Mercury-doped crystals: computed maximum gap near the Fermi level and substitution energy

The table below lists maximum gap near the Fermi level and substitution energy for 13 mercury-doped crystals, all calculated with PBEsol in VASP.

| crystal | crystal structure | defect | max. gap near the Fermi level (eV) | substitution energy (eV) |
|---|---|---|---|---|
| Sb2Se3 | – | Hg-doped, sheet, cell of 35 atoms | 0.516 | 0.594 |
| Al2B3P5 | Cm | Hg-doped, cell of 30 atoms | 0.645 | 1.726 |
| LiZnN | half-Heusler | Hg-doped, cell of 48 atoms | 0.754 | 5.247 |
| AlCdAsSe | R3m | Hg-doped, cell of 28 atoms | 0.756 | 2.011 |
| AlInS3 | R32 | Hg-doped, cell of 30 atoms | 1.151 | 3.486 |
| InTe | – | Hg-doped, sheet, cell of 36 atoms | 1.163 | 0.998 |
| ScGaIn2O6 | R3 | Hg-doped, cell of 40 atoms | 1.823 | 4.580 |
| GaAlN2 | Pmc2_1 | Hg-doped, cell of 32 atoms | 2.235 | 5.171 |
| Al2GaN3 | Cm | Hg-doped, cell of 36 atoms | 2.293 | 7.087 |
| ZnCN2 | I-42d | Hg-doped, cell of 48 atoms | 2.797 | 2.280 |
| LiTaO3 | R3c | Hg-doped, cell of 40 atoms | 2.804 | 5.846 |
| LaAlO3 | I4/mcm | Hg-doped, cell of 40 atoms | 3.115 | 10.776 |
| Al3GaO6 | R3 | Hg-doped, cell of 40 atoms | 3.353 | 6.579 |

In most cases a higher substitution energy goes along with a larger maximum gap near the Fermi level. Hg-doped LiZnN goes against this: its substitution energy is higher than that of Hg-doped ZnCN2 (5.247 eV against 2.280 eV), yet its maximum gap near the Fermi level is smaller (0.754 eV against 2.797 eV). A further case is Hg-doped AlCdAsSe. With 2.011 eV, it has the higher substitution energy compared with 0.998 eV for Hg-doped InTe, yet its maximum gap near the Fermi level of 0.756 eV is smaller than the 1.163 eV found for Hg-doped InTe. For Hg-doped LiZnN and Hg-doped GaAlN2 the substitution energy is almost equal (5.247 eV vs. 5.171 eV), whereas the maximum gap near the Fermi level is clearly different (0.754 eV vs. 2.235 eV). Taking the 4 crystals that contain oxygen as one group, their mean maximum gap near the Fermi level is 2.774 eV, while the rest of the table averages 1.368 eV.

The defects are neutral, and their energies are for atoms exchanged with the pure elements.